Table of density, mean nearest-neighbour distance and formation energy for crystals that contain niobium

The values below are calculated, not measured. They give the density, mean nearest-neighbour distance and formation energy of 11 crystals that contain niobium, from PBE runs in GPAW. Note one point about the mean atomic mass. It is taken from the formula, not calculated.

```
crystal      structure  density (g/cm³)  mean nearest-neighbour distance (Å)  formation energy (eV/atom)  mean atomic mass (u)
Sr2ZrNbO6         C2/m              5.5                                 2.15                     −3.0467                  45.5
TiNbV2O8          Cmm2              4.8                                 1.92                     −2.5738                  30.9
Zr2HfNbS8         C222              4.3                                 2.50                     −1.2894                  59.2
TaNbC2           Fd-3m             11.0                                 2.23                     −0.6489                  74.5
NbCo2NiSi2      Pmn2_1              7.2                                 2.36                     −0.5225                  54.3
NbVC2             Imma              6.8                                 2.15                     −0.4986                  42.0
Nb2Mo2Si7Ge       P4mm              6.2                                 2.65                     −0.4352                  53.9
Ta3NbC4           Pmm2             12.2                                 2.27                     −0.2324                  85.5
NbAl10W           P312              4.8                                 2.77                     −0.1904                  45.5
NbVZn6          P4/mmm              7.6                                 2.71                     −0.1005                  67.0
TaNb3Bi4          Pmm2             11.6                                 2.88                      0.3429                 161.9
```

Ta3NbC4 has the highest density in the table, 12.2 g/cm³. Zr2HfNbS8 has the lowest, 4.3 g/cm³. Crystals with a higher density mostly have a higher mean atomic mass as well. There are exceptions.

Zr2HfNbS8 and NbVC2 are a counterexample. With 6.8 g/cm³ against 4.3 g/cm³, NbVC2 has the higher density. But its mean atomic mass is lower: 42.0 u, against 59.2 u for Zr2HfNbS8. Zr2HfNbS8 is less dense than NbVC2 because its atoms take up more room. The volume per atom is 22.73 Å³ for Zr2HfNbS8 and 10.21 Å³ for NbVC2. This is enough to outweigh the heavier atoms of Zr2HfNbS8, since density is mass per atom over volume per atom. A calculated result does not mean the crystal can be made. Some of the crystals here are known only on paper.